# Calculated minimum direct gaps of crystals that contain oxygen

My calculations with PBEsol in FLEUR MaX-R8.1 gave the minimum direct gaps of the 13 crystals that contain oxygen shown in the table. For the geometry of each crystal I used structures relaxed earlier with PBE. The mean atomic mass in the table is not a result of my calculations. It follows directly from the formula of each crystal.

| crystal | structure | minimum direct gap (eV) | mean atomic mass (u) |
|---|---|---|---|
| LiCoO2 | R-3m | 0.945 | 24.5 |
| Ca4BiSbO | I4mm | 1.142 | 72.4 |
| Li2TiPbO4 | I-4m2 | 1.355 | 41.6 |
| BiSbO4 | Cmmm | 1.816 | 65.8 |
| GeSnO3 | Amm2 | 2.078 | 47.9 |
| MgO2 | R-3m | 2.279 | 18.8 |
| YGa2InO6 | R3 | 2.330 | 43.9 |
| PbSb2O6 | P-31m | 2.340 | 60.7 |
| LaGa2BiO6 | R32 | 2.394 | 58.3 |
| KNbO3 | Amm2 | 3.030 | 36.0 |
| TiZnO3 | R-3 | 3.052 | 32.2 |
| Li2O | Pn-3m | 3.083 | 10.0 |
| Ba4TaGaO8 | C2/m | 3.273 | 66.3 |

I could not find any clear relation between the mean atomic mass and the minimum direct gap in this table. I found that BiSbO4 and Ba4TaGaO8 are very close in mean atomic mass, with 65.8 u and 66.3 u, while the minimum direct gap is 1.816 eV for the first and 3.273 eV for the second.

Whether all of these crystals can be made is not something calculations of this kind can show, and some are known only on paper.